**Results for point defects in crystals that contain oxygen: change in volume per atom and distance to the site's neighbours**

For 15 point defects in crystals that contain oxygen we compute the change in volume per atom and distance to the site's neighbours with MACE-MPA-0+D3(BJ) in MACE 0.3.16. The table gives the values.

```
crystal     crystal structure                      defect  change in volume (%)  mean distance to neighbours (Å)
GeO2                 P4_2/mnm   B-doped, cell of 24 atoms                  −0.2                             1.99
BaZr2SnO6                Pmm2  Al-doped, cell of 40 atoms                   0.3                             1.89
ZrTiPb2O6                P4mm  Bi-doped, cell of 40 atoms                  −0.6                             2.30
SiO2                 P4_12_12                    12.5% Sb                   7.2                             1.99
Zr3HfO8                 P-4m2                     6.25% N                   0.4                             2.09
SrTiO3                 I4/mcm  Te-doped, cell of 40 atoms                   2.3                             2.08
MgCd3O4                 P-43m                     16.7% Y                   2.0                             2.17
Li2NbCo3O8             P6_3mc  Ni-doped, cell of 28 atoms                   0.9                             2.07
BaTiO3                    R3m  Rb-doped, cell of 45 atoms                  −0.3                             2.89
Ta2O5                    Cmmm                    8.33% Pd                  −0.2                             1.99
SnO2                     Pbcn  Br-doped, cell of 24 atoms                   7.5                             2.50
LiCuAg6O4                I222  As-doped, cell of 24 atoms                   3.6                             2.40
MgWO4                    P2/c   P-doped, cell of 24 atoms                  10.3                             1.72
Ba3HfTi2O9               Amm2                     11.1% N                   0.1                             1.98
TaAlO4                 I4_1md  Si-doped, cell of 36 atoms                  −1.3                             1.84
```

We find no clear connection between the distance to the site's neighbours and the change in volume per atom here. The distance to the site's neighbours barely separates SiO2 with 12.5% Sb (1.99 Å) from Ba3HfTi2O9 with 11.1% N (1.98 Å), while the change in volume per atom does: 7.2 % against 0.1 %.